Calculated longitudinal speed of sound, transverse speed of sound, mean nearest-neighbour distance and shear modulus for crystals that contain scandium

For 10 crystals that contain scandium, the longitudinal speed of sound, transverse speed of sound, mean nearest-neighbour distance and shear modulus were calculated with PET-OMat-S. The calculations were done in UPET. The table shows the results.

```json
[
  {"crystal": "YScN2", "structure": "C2/m", "longitudinal speed of sound (km/s)": 8.12, "transverse speed of sound (km/s)": 4.98, "mean nearest-neighbour distance (Å)": 2.303, "shear modulus (GPa)": 126.3},
  {"crystal": "ScIr3", "structure": "Cu3Au type", "longitudinal speed of sound (km/s)": 4.63, "transverse speed of sound (km/s)": 2.51, "mean nearest-neighbour distance (Å)": 2.790, "shear modulus (GPa)": 106.0},
  {"crystal": "Sc6InSnC2", "structure": "Fm-3m", "longitudinal speed of sound (km/s)": 6.64, "transverse speed of sound (km/s)": 4.16, "mean nearest-neighbour distance (Å)": 2.461, "shear modulus (GPa)": 80.5},
  {"crystal": "ScAl3In2N6", "structure": "Cm", "longitudinal speed of sound (km/s)": 7.29, "transverse speed of sound (km/s)": 3.93, "mean nearest-neighbour distance (Å)": 1.980, "shear modulus (GPa)": 72.5},
  {"crystal": "Sc4C3", "structure": "R-3m", "longitudinal speed of sound (km/s)": 7.34, "transverse speed of sound (km/s)": 3.57, "mean nearest-neighbour distance (Å)": 2.195, "shear modulus (GPa)": 40.4},
  {"crystal": "Sc2Al3Ni", "structure": "P-3m1", "longitudinal speed of sound (km/s)": 5.78, "transverse speed of sound (km/s)": 2.84, "mean nearest-neighbour distance (Å)": 2.730, "shear modulus (GPa)": 30.5},
  {"crystal": "Sc2CuAg", "structure": "Heusler", "longitudinal speed of sound (km/s)": 4.51, "transverse speed of sound (km/s)": 2.17, "mean nearest-neighbour distance (Å)": 2.902, "shear modulus (GPa)": 27.3},
  {"crystal": "ScTlTe2", "structure": "R-3m", "longitudinal speed of sound (km/s)": 3.07, "transverse speed of sound (km/s)": 1.82, "mean nearest-neighbour distance (Å)": 3.089, "shear modulus (GPa)": 21.5},
  {"crystal": "ScTlAg2S4", "structure": "I-4", "longitudinal speed of sound (km/s)": 3.62, "transverse speed of sound (km/s)": 1.40, "mean nearest-neighbour distance (Å)": 2.508, "shear modulus (GPa)": 9.5},
  {"crystal": "La7Sc", "structure": "P-6m2", "longitudinal speed of sound (km/s)": 2.46, "transverse speed of sound (km/s)": 1.18, "mean nearest-neighbour distance (Å)": 3.623, "shear modulus (GPa)": 8.3}
]
```

Of all crystals in the table, La7Sc has the largest mean nearest-neighbour distance, at 3.623 Å. ScAl3In2N6 has the smallest mean nearest-neighbour distance, at 1.980 Å. In most cases, a higher longitudinal speed of sound goes with a smaller mean nearest-neighbour distance. The trend does not hold for YScN2 and ScAl3In2N6. YScN2 has a longitudinal speed of sound of 8.12 km/s, while ScAl3In2N6 has 7.29 km/s. However, YScN2 has a mean nearest-neighbour distance of 2.303 Å, which is larger than the 1.980 Å of ScAl3In2N6.